Calculated minimum direct gaps for crystals of space group P3m1 that contain sulfur

The table summarizes the minimum direct gaps computed for 12 crystals of space group P3m1 that contain sulfur, using the PBE0 method as implemented in VASP. The crystal structures had been relaxed beforehand with PBEsol. The values of the mean atomic mass are derived from the composition alone and are not results of the calculations.

```
crystal     mean atomic mass (u)  minimum direct gap (eV)
ScCuS2                      43.2                     3.37
Zn2Cd2SeS3                  66.3                     3.02
ZnCd2SeS2                   72.2                     2.93
Cd2Pb2SeS3                 101.8                     2.87
Sc2CS                       33.5                     2.84
BeCdSeS                     58.1                     2.76
Zn4TeSe2S                   72.4                     2.12
Zn4TeSeS2                   66.5                     2.00
Cd2TeS                      96.1                     1.57
Cd4TeSeS2                   90.0                     1.50
CdHgSeS                    106.0                     1.46
Hg4TeSeS2                  134.1                     0.71
```

A larger minimum direct gap is generally accompanied by a lower mean atomic mass, although the trend is not strict. An exception is provided by Cd2Pb2SeS3 and Zn4TeSeS2: Cd2Pb2SeS3 has the larger minimum direct gap (2.87 eV against 2.00 eV), yet its mean atomic mass is higher (101.8 u against 66.5 u).